### Computed band gaps across crystals that contain vanadium

Below are 13 crystals that contain vanadium with their band gaps, as calculated in GPAW 26.7.0 with LDA+U. We relaxed the structures with r2SCAN first and then ran the calculations on them. The mean atomic mass column is taken from the formula rather than from the calculations.

| crystal | mean atomic mass (u) | band gap (eV) |
|---|---|---|
| NbVIr2O8 (Cmm2) | 54.7 | 0.3 |
| TaNb2VO10 (Cm) | 41.3 | 1.3 |
| BiVO4 (I4_1/amd) | 54.0 | 2.8 |
| Li2VMoO4 (C2/m) | 28.1 | 0.0 |
| NbVMo2Se8 (P2/m) | 80.6 | 0.0 |
| NbVMo2O8 (P2/m) | 38.6 | 0.0 |
| NbVO4 (I-4m2) | 34.6 | 0.0 |
| NbVO4 (P-42_1m) | 34.6 | 1.5 |
| Li2VWO4 (P-1) | 39.1 | 0.0 |
| LaVO4 (I4_1/amd) | 42.3 | 3.3 |
| Li2NbVO6 (Fm-3m) | 25.4 | 0.8 |
| NbVMo2S8 (P2/m) | 49.4 | 0.0 |
| TiVO4 (Pmc2_1) | 27.1 | 1.2 |

In this table the mean atomic mass and the band gap do not seem to be related in any clear way. The mean atomic mass hardly differs between NbVIr2O8 (54.7 u) and BiVO4 (54.0 u). The band gap does, though: 0.3 eV for NbVIr2O8, 2.8 eV for BiVO4. A word of caution: some of these crystals exist only on paper, and calculations of this kind can't tell us which ones can be made.